MACE 0.3.16 was used with MACE-MPA-0 to calculate the density and volume per atom of the 8 crystals of space group P6_3/mmc tabulated below. The mean atomic mass is not a calculated result. It follows directly from the chemical formula.

| crystal | density (g/cm³) | mean atomic mass (u) | volume per atom (Å³) |
|---|---|---|---|
| Ir | 22.201 | 192 | 14.377 |
| SrAuAs | 7.831 | 120 | 25.412 |
| TaFe2 | 12.313 | 98 | 13.155 |
| Mo3Ge | 10.024 | 90 | 14.929 |
| AgSi3 | 4.885 | 48 | 16.328 |
| Pt2Si3 | 9.825 | 95 | 16.036 |
| BaVSe3 | 5.663 | 85 | 24.933 |
| AgBiO2 | 7.653 | 87 | 18.922 |

- The values of volume per atom span from 13.155 Å³ (TaFe2) up to 25.412 Å³ (SrAuAs).
- There is a broad tendency for a larger volume per atom to go with a lower density.
- One counter-example is SrAuAs, whose volume per atom of 25.412 Å³ is larger than the 16.328 Å³ of AgSi3. Even so, its density is higher, at 7.831 g/cm³ compared with 4.885 g/cm³.
- SrAuAs is denser than AgSi3 although it has the larger volume per atom, because its atoms are heavier on average: 120 u against 48 u.